## Results for films that contain cobalt: work function and net spin moment per atom

For 9 films that contain cobalt we calculated work function and net spin moment per atom with vdW-DF-C09, using SIESTA, and collected the results in the table. The geometries were taken from an earlier relaxation with PBE.

```
crystal	crystal structure	film	work function (eV)	net moment per atom (μB)
Fe2Co2Ni(001)	C2/m	5.5 Å	3.954	2.0
Co2Cu4Ag(100)	C2/m	15.8 Å	4.568	0.5
CoRh(10-10)	R-3m	6.1 Å	4.588	1.2
Fe2Co5(0001)	–	14 Å, Fe at the surface	4.881	1.8
Co6Pd(100)	C2/m	12.6 Å	4.419	1.5
Co5Ni2(0001)	–	14 Å, Ni at the surface	4.805	1.3
LaCoSi(100)	P4/nmm	6.1 Å	2.646	0.0
Co5Ag2(0001)	–	14 Å, Ag at the surface	4.943	1.1
Co2Ru(0001)	CdI2 type	6.2 Å	4.946	0.9
```

In this table, the work function and the net spin moment per atom are not related in any clear way. Compare Fe2Co5(0001) and Co2Ru(0001). Their work functions are nearly equal (4.881 eV against 4.946 eV), yet the net spin moment per atom of Fe2Co5(0001) is 1.8 μB and that of Co2Ru(0001) is 0.9 μB.